All values of volume per atom, maximum zone-centre phonon frequency without LO shift, minimum optical phonon frequency and shear modulus in this table come from PET-MAD-S 1.6 calculations performed with UPET 0.3.1 on 10 crystals of space group C2/m.

```json
[
  {"crystal": "Sc2AlN3", "volume per atom (Å³)": 10.401, "max. phonon at Γ, no LO shift (cm⁻¹)": 748.14, "min. optical phonon at Γ (cm⁻¹)": 114.2, "shear modulus (GPa)": 171},
  {"crystal": "Sc2AlInN4", "volume per atom (Å³)": 10.868, "max. phonon at Γ, no LO shift (cm⁻¹)": 688.90, "min. optical phonon at Γ (cm⁻¹)": 167.8, "shear modulus (GPa)": 138},
  {"crystal": "Y5InN6", "volume per atom (Å³)": 14.429, "max. phonon at Γ, no LO shift (cm⁻¹)": 554.42, "min. optical phonon at Γ (cm⁻¹)": 100.8, "shear modulus (GPa)": 102},
  {"crystal": "TaNbGa6", "volume per atom (Å³)": 15.571, "max. phonon at Γ, no LO shift (cm⁻¹)": 243.57, "min. optical phonon at Γ (cm⁻¹)": 93.6, "shear modulus (GPa)": 72},
  {"crystal": "CdPd2Pt", "volume per atom (Å³)": 16.010, "max. phonon at Γ, no LO shift (cm⁻¹)": 205.84, "min. optical phonon at Γ (cm⁻¹)": 81.7, "shear modulus (GPa)": 45},
  {"crystal": "Ga4Ru3", "volume per atom (Å³)": 16.267, "max. phonon at Γ, no LO shift (cm⁻¹)": 259.99, "min. optical phonon at Γ (cm⁻¹)": 60.1, "shear modulus (GPa)": 35},
  {"crystal": "NbW4", "volume per atom (Å³)": 16.345, "max. phonon at Γ, no LO shift (cm⁻¹)": 209.75, "min. optical phonon at Γ (cm⁻¹)": 117.2, "shear modulus (GPa)": 107},
  {"crystal": "Li3Zn2Bi2", "volume per atom (Å³)": 20.284, "max. phonon at Γ, no LO shift (cm⁻¹)": 280.54, "min. optical phonon at Γ (cm⁻¹)": 25.9, "shear modulus (GPa)": 13},
  {"crystal": "Ca4NbBiS8", "volume per atom (Å³)": 25.296, "max. phonon at Γ, no LO shift (cm⁻¹)": 381.58, "min. optical phonon at Γ (cm⁻¹)": -181.9, "shear modulus (GPa)": 21},
  {"crystal": "Na6ZnCd2", "volume per atom (Å³)": 28.510, "max. phonon at Γ, no LO shift (cm⁻¹)": 195.17, "min. optical phonon at Γ (cm⁻¹)": 36.0, "shear modulus (GPa)": 7}
]
```

The lowest shear modulus is found for Na6ZnCd2 (7 GPa), the highest shear modulus for Sc2AlN3 (171 GPa). In most cases, a higher shear modulus goes together with a higher minimum optical phonon frequency. An exception is Ca4NbBiS8: its shear modulus (21 GPa) is higher than that of Na6ZnCd2 (7 GPa), yet its minimum optical phonon frequency, -181.9 cm⁻¹, is lower than that of Na6ZnCd2 (36.0 cm⁻¹). Splitting the table into the 3 crystals that contain nitrogen and the rest gives mean values of shear modulus of 137 GPa and 43 GPa, respectively. For the phonon frequencies tabulated here, negative values correspond to imaginary modes. Such modes indicate that this form of the structure is not stable.